**Calculated lattice parameter c and mean nearest-neighbour distance for crystals of space group P6_222**

For 6 crystals of space group P6_222, the table gives lattice parameter c and mean nearest-neighbour distance. Everything in it was computed with PW91 in VASP 6.6.1.

| crystal | c (Å) | mean nearest-neighbour distance (Å) |
|---|---|---|
| VSi2 | 6.3701 | 2.493 |
| NbSi2 | 6.6267 | 2.596 |
| TaGe2 | 6.8202 | 2.692 |
| CrSi2 | 6.3712 | 2.476 |
| TiSi2 | 6.5969 | 2.581 |
| TaSi2 | 6.6031 | 2.587 |

As a rule, a larger mean nearest-neighbour distance goes along with a larger lattice parameter c in this table, though it doesn't hold for every pair. It doesn't hold for VSi2 and CrSi2. With 2.493 Å against 2.476 Å, VSi2 has the larger mean nearest-neighbour distance of the two, yet its lattice parameter c (6.3701 Å) is smaller than that of CrSi2 (6.3712 Å). The largest mean nearest-neighbour distance here belongs to TaGe2, at 2.692 Å. The smallest mean nearest-neighbour distance belongs to CrSi2, at 2.476 Å.